# Maximum gap near the Fermi level and change in volume per atom of point defects in crystals that contain silicon

Listed below are 9 point defects in crystals that contain silicon with their maximum gap near the Fermi level and change in volume per atom, all calculated with r2SCAN using VASP.

| crystal | crystal structure | defect | max. gap near the Fermi level (eV) | change in volume (%) |
|---|---|---|---|---|
| CdSiAs2 | I-42d | Zn-doped, cell of 32 atoms | 1.1 | −1.3 |
| Ti5SiN8 | I-4 | Al-doped, cell of 28 atoms | 1.5 | −0.9 |
| Si7Ge | Pm | 3.57% P | 0.4 | −0.6 |
| Si5Ge | Cmc2_1 | Al-doped, cell of 36 atoms | 0.3 | 0.3 |
| Si3N4 | I-43d | 3.12% O | 4.6 | 0.4 |
| NiSi3P4 | I-42m | As-doped, cell of 32 atoms | 0.2 | 0.8 |
| SiGe4 | I-4m2 | 12.5% Al | 0.2 | 1.3 |
| Si4SnC5 | R3m | P-doped, cell of 40 atoms | 0.3 | 2.9 |
| Si3Ge3N8 | Imm2 | Sb-doped, cell of 28 atoms | 2.4 | 3.7 |

The largest change in volume per atom in the table belongs to Sb-doped Si3Ge3N8, at 3.7 %, and the smallest to Zn-doped CdSiAs2, at −1.3 %. In this set, the maximum gap near the Fermi level does not follow the change in volume per atom in any clear way.